In this table, 11 crystals with the rock-salt structure appear with their density and lattice parameter a. None of the numbers were measured. All were calculated with SevenNet-l3i5 in SevenNet 0.13.0.

| crystal | density (g/cm³) | a (Å) |
|---|---|---|
| WC | 15.37 | 4.391 |
| PaC | 12.26 | 5.087 |
| TaSi | 10.21 | 5.142 |
| ThSe | 9.82 | 5.946 |
| CdO | 7.78 | 4.786 |
| CdTe | 6.91 | 6.134 |
| FeO | 5.83 | 4.342 |
| YN | 5.74 | 4.921 |
| YP | 4.35 | 5.678 |
| ScP | 3.36 | 5.317 |
| LiH | 0.82 | 4.008 |

At the top end of the density range stands WC with 15.37 g/cm³. The bottom end is LiH with 0.82 g/cm³. In this table, density and lattice parameter a show no clear relation.